VASP 6.6.1 calculations with PBE0 give the volumes per atom listed here for 8 crystals of two elements. Mean atomic masses come from the formulas, not from the calculations.

```
crystal     structure  volume per atom (Å³)  mean atomic mass (u)
NaF         rock salt                  12.5                    21
HfN       zinc blende                  14.5                    96
AlAs      zinc blende                  22.9                    51
Mg2Sn    antifluorite                  25.7                    56
HgS       zinc blende                  26.1                   116
EuS         rock salt                  26.4                    92
HgSe      zinc blende                  29.7                   140
HgTe      zinc blende                  35.5                   164
```

Volume per atom ranges from 12.5 Å³ for NaF to 35.5 Å³ for HgTe. The volume per atom and the mean atomic mass tend to rise together: a larger volume per atom mostly comes with a higher mean atomic mass. Mg2Sn does not fit this trend. Its volume per atom is larger than that of HfN (25.7 Å³ against 14.5 Å³), yet its mean atomic mass is lower (56 u against 96 u).